# Volume per atom, formation energy and minimum direct gap for a set of crystals that contain tellurium

We calculated the volume per atom, formation energy and minimum direct gap of 7 crystals that contain tellurium with RPBE, using VASP. The results are collected in the table. The mean atomic mass column needs no calculation, since it follows from the formula alone. RPBE usually gives volumes slightly larger than measured, and so densities slightly too low.

| crystal | structure | volume per atom (Å³) | formation energy (eV/atom) | minimum direct gap (eV) | mean atomic mass (u) |
|---|---|---|---|---|---|
| CaTe | rock salt | 34.158 | -1.63 | 2.756 | 83.8 |
| Sc2TeO2 | I4/mmm | 17.029 | -2.59 | 1.647 | 49.9 |
| Pb2TeSe | P3m1 | 43.087 | -0.43 | 1.383 | 155.2 |
| PbTe | rock salt | 36.621 | -0.43 | 0.963 | 167.4 |
| Zn2TeSe | P3m1 | 27.689 | -0.56 | 0.493 | 84.3 |
| GeTe | rock salt | 28.000 | -0.05 | 0.452 | 100.1 |
| Cu2Te | C2/c | 26.127 | 0.05 | 0.361 | 84.9 |

The highest formation energy in the table belongs to Cu2Te, at 0.05 eV/atom. The lowest belongs to Sc2TeO2, at -2.59 eV/atom. In most cases, the crystals with a higher formation energy are those with a smaller minimum direct gap. One exception is Pb2TeSe. Its formation energy is higher than that of Zn2TeSe (-0.43 eV/atom against -0.56 eV/atom), and still its minimum direct gap, at 1.383 eV, is larger than that of Zn2TeSe, at 0.493 eV.